The table below gives the defect formation energy, outward shift of the neighbours and maximum shift of a host atom of 13 molybdenum vacancies, calculated with PBE+D3(BJ) in VASP.

```
crystal,crystal structure,defect,defect formation energy (eV),mean outward shift of neighbours (Å),max. shift of a host atom (Å)
Mo4Se7S,Cm,"Mo vacancy (site 3 of 4), cell of 23 atoms",5.3,-0.02,0.510
MoTeS,P-3m1,"Mo vacancy (next to 6 S), cell of 35 atoms",5.9,0.20,0.418
WMoTe2S2,P3m1,"Mo vacancy (next to 6 S), cell of 35 atoms",5.9,0.19,0.375
Nb2Mo2Te3Se5,Pm,"Mo vacancy (site 1 of 2), cell of 23 atoms",3.7,-0.04,0.325
MoSeS,Cm,"Mo vacancy (site 2 of 3), cell of 26 atoms",6.7,-0.02,0.240
WMo3Se4S4,P3m1,"Mo vacancy (next to 6 Se), cell of 35 atoms",5.2,-0.10,0.116
WMoSe3S,P3m1,"Mo vacancy, −2% biaxial strain in the (0001) plane, cell of 23 atoms",5.0,-0.10,0.105
Mo2SeS3,P3m1,"Mo vacancy (next to 3 S and 3 Se), cell of 23 atoms",5.8,-0.05,0.099
WMoSe4,P-6m2,"Mo vacancy, −1.2% biaxial strain in the (0001) plane, cell of 23 atoms",5.2,-0.08,0.082
MoSe2,P6_3/mmc,"Mo vacancy, cell of 23 atoms",5.3,-0.07,0.069
W2Mo2TeSe7,P3m1,"Mo vacancy (next to 6 Se), cell of 35 atoms",5.4,-0.02,0.051
WMo3S8,Imm2,"Mo vacancy (site 2 of 2), cell of 23 atoms",6.7,-0.01,0.051
WMo3Se8,P-6m2,"Mo vacancy (site 2 of 2), cell of 35 atoms",5.4,-0.03,0.035
```

For the 10 crystals that contain selenium, the outward shift of the neighbours averages -0.05 Å. The remaining entries average 0.13 Å. The outward shifts of the neighbours and defect formation energies broadly rise together: crystals with a larger outward shift of the neighbours mostly show a higher defect formation energy. One departure from the tendency involves the Mo vacancy in Mo4Se7S and the Mo vacancy in Mo2SeS3. Although the Mo vacancy in Mo4Se7S has the larger outward shift of the neighbours of the two, at -0.02 Å against -0.05 Å, its defect formation energy of 5.3 eV is lower than the 5.8 eV of the Mo vacancy in Mo2SeS3.

The defects are neutral, and their energies are for atoms exchanged with the pure elements.